**Volume per atom and maximum zone-centre phonon frequency without LO shift of crystals that contain tin**

The table below lists volume per atom and maximum zone-centre phonon frequency without LO shift for 7 crystals that contain tin, all calculated with MACE-MPA-0 in MACE.

| crystal | structure | volume per atom (Å³) | max. phonon at Γ, no LO shift (cm⁻¹) |
|---|---|---|---|
| HfSi2SnO8 | Immm | 10.211 | 845 |
| SiGe3Sn2N8 | C2/m | 10.980 | 740 |
| IrSnO4 | Cmmm | 11.962 | 682 |
| Si7GeSnC7 | P3m1 | 12.210 | 828 |
| Si5GeSnC5 | P3m1 | 12.737 | 791 |
| CaSc2SnO6 | R3 | 12.859 | 620 |
| HoOs2Sn2 | I4/mmm | 21.620 | 227 |

A larger volume per atom goes, on the whole, with a lower maximum zone-centre phonon frequency without LO shift. Against the trend, Si7GeSnC7 combines a larger volume per atom than SiGe3Sn2N8 (12.210 Å³ versus 10.980 Å³) with a higher maximum zone-centre phonon frequency without LO shift (828 cm⁻¹ versus 740 cm⁻¹). Also at odds with the tendency is Si5GeSnC5 relative to IrSnO4. Its volume per atom (12.737 Å³) is larger than that of IrSnO4 (11.962 Å³), and still its maximum zone-centre phonon frequency without LO shift (791 cm⁻¹) is higher than the value for IrSnO4 (682 cm⁻¹). The 4 crystals that contain silicon have a mean maximum zone-centre phonon frequency without LO shift of 801 cm⁻¹. The others average 510 cm⁻¹.